Films with (101) faces compared by mean nearest-neighbour distance and surface energy

The table lists 13 films with (101) faces with their mean nearest-neighbour distance and surface energy. All values come from PET-MAD-S 1.6 calculations run in UPET.

```
crystal        crystal structure    film  mean nearest-neighbour distance (Å)  surface energy (J/m²)
PdPb2(101)                I4/mcm  11.3 Å                                 2.85                   0.58
BaRh2As2(101)             I4/mmm   3.8 Å                                 2.58                   0.97
ZnPd(101)                 P4/mmm  17.7 Å                                 2.61                   1.24
In2CdSe4(101)              I-42m  10.6 Å                                 2.54                   0.48
AlPt3(101)                I4/mcm   8.9 Å                                 2.63                   1.71
CaCdF4(101)               P4/mmm  12.7 Å                                 2.32                   0.50
Th2Al(101)                I4/mcm   6.7 Å                                 3.04                   1.28
InTlTe2(101)              I4/mcm  10.9 Å                                 2.92                   0.37
Ta3WMo2(101)              P4/mmm   9.1 Å                                 2.69                   3.32
LaRu2P2(101)              I4/mmm  11.4 Å                                 2.47                   1.65
Zr2Al(101)                I4/mcm  12.7 Å                                 2.84                   1.76
BaCu2As2(101)             I4/mmm  11.8 Å                                 2.57                   0.72
In2Ag(101)                I4/mcm  11.2 Å                                 2.88                   0.56
```

The mean nearest-neighbour distance and the surface energy do not track each other here. Knowing one tells you little about the other. The mean nearest-neighbour distance of PdPb2(101) is 2.85 Å. That of Zr2Al(101) is 2.84 Å, nearly the same. But their surface energy values, 0.58 J/m² and 1.76 J/m², are clearly apart. In the table, Th2Al(101) has the largest mean nearest-neighbour distance. That value is 3.04 Å. At the other end sits CaCdF4(101), with 2.32 Å.